Calculated mean nearest-neighbour distance and effective electron mass of crystals that contain chlorine

For 8 crystals that contain chlorine, the mean nearest-neighbour distance and effective electron mass were computed with PBEsol using the unnamed plane-wave code, and the results are collected in the following table.

```
crystal        structure  mean nearest-neighbour distance (Å)  electron mass (mₑ)
Cs6Cl4O             R-3c                                 3.05               0.390
Na3LiAgBr2Cl3       Imm2                                 2.75               0.400
NaLi3AgBr2Cl3       Imm2                                 2.63               0.417
Li2AuCl3           P-3m1                                 2.58               0.460
Na5BrCl4          I4/mmm                                 2.79               0.372
CsCl           CsCl type                                 3.52               0.453
Cu2ICl              P3m1                                 2.37               0.186
Na2Ag3Cl5           C2/m                                 2.73               0.315
```

Of the crystals listed, CsCl has the largest mean nearest-neighbour distance, 3.52 Å, and Cu2ICl has the smallest mean nearest-neighbour distance, 2.37 Å. Within this set, the mean nearest-neighbour distance cannot be inferred from the effective electron mass in any clear way. The effective electron mass hardly distinguishes Li2AuCl3 from CsCl, at 0.460 mₑ and 0.453 mₑ, whereas their mean nearest-neighbour distances differ markedly, 2.58 Å against 3.52 Å.